Effective hole mass, effective electron mass, formation energy and minimum direct gap across a set of crystals that contain zinc

The table lists effective hole mass, effective electron mass, formation energy and minimum direct gap for 12 crystals that contain zinc, all calculated with PBE in CP2K. Calculations of this kind do not show whether all of these crystals can be made, and some of them exist only on paper.

<table>
<tr><th>crystal</th><th>structure</th><th>hole mass (mₑ)</th><th>electron mass (mₑ)</th><th>formation energy (eV/atom)</th><th>minimum direct gap (eV)</th></tr>
<tr><td>LiZnF3</td><td>Cmcm</td><td>2.29</td><td>0.573</td><td>-2.48</td><td>4.5</td></tr>
<tr><td>MgZn2Sn3O6</td><td>P3m1</td><td>1.44</td><td>0.647</td><td>-1.25</td><td>0.8</td></tr>
<tr><td>ZnGeO2</td><td>Pmn2_1</td><td>1.29</td><td>0.545</td><td>-1.12</td><td>2.0</td></tr>
<tr><td>Zn4SnS5</td><td>R3m</td><td>0.86</td><td>0.181</td><td>-0.70</td><td>1.5</td></tr>
<tr><td>ZnHgSiS4</td><td>I-4</td><td>0.81</td><td>0.226</td><td>-0.59</td><td>2.0</td></tr>
<tr><td>ZnPb2S3</td><td>P3m1</td><td>0.66</td><td>0.523</td><td>-0.48</td><td>1.5</td></tr>
<tr><td>MgZn2O3</td><td>Cm</td><td>0.65</td><td>0.207</td><td>-1.78</td><td>1.3</td></tr>
<tr><td>Zn5PbSe3S3</td><td>P3m1</td><td>0.48</td><td>0.818</td><td>-0.66</td><td>1.3</td></tr>
<tr><td>MgZn2Se3</td><td>P3m1</td><td>0.33</td><td>0.117</td><td>-0.87</td><td>1.4</td></tr>
<tr><td>MgZn2CdSe4</td><td>Pm</td><td>0.29</td><td>0.103</td><td>-0.80</td><td>1.1</td></tr>
<tr><td>Zn5Se3S2</td><td>I-4m2</td><td>0.27</td><td>0.115</td><td>-0.74</td><td>1.3</td></tr>
<tr><td>Zn6Se5S</td><td>Cm</td><td>0.24</td><td>0.099</td><td>-0.74</td><td>1.2</td></tr>
</table>

The effective electron mass and the effective hole mass tend to rise together: a crystal whose effective electron mass is larger usually has a larger effective hole mass. Against the trend, the effective hole mass of Zn5PbSe3S3 (0.48 mₑ) is smaller than that of Zn4SnS5 (0.86 mₑ), even though the effective electron mass of Zn5PbSe3S3 is larger, 0.818 mₑ against 0.181 mₑ. Looking at the effective electron mass alone, the range runs from 0.099 mₑ for Zn6Se5S to 0.818 mₑ for Zn5PbSe3S3.